Band gap and mean nearest-neighbour distance of crystals of space group P3_221

We calculated band gap and mean nearest-neighbour distance for 6 crystals of space group P3_221. The method was rev-vdW-DF2, and the program was CP2K 2026.2.

\begin{tabular}{lrr}
\hline
crystal & band gap (eV) & mean nearest-neighbour distance (Å) \\
\hline
HgTe & 0.4 & 2.7982 \\
CdS & 0.9 & 2.5546 \\
Se & 0.9 & 2.4031 \\
S & 1.8 & 2.0866 \\
SiO2 & 6.2 & 1.6280 \\
O & 3.5 & 1.4530 \\
\hline
\end{tabular}

Sorting by the mean nearest-neighbour distance roughly sorts the crystals by the band gap in reverse. One exception involves SiO2 and O. Of the two, SiO2 has the larger mean nearest-neighbour distance, 1.6280 Å to 1.4530 Å. Its band gap, at 6.2 eV, is larger than the 3.5 eV of O. HgTe has the largest mean nearest-neighbour distance in the table, at 2.7982 Å. O has the smallest, at 1.4530 Å.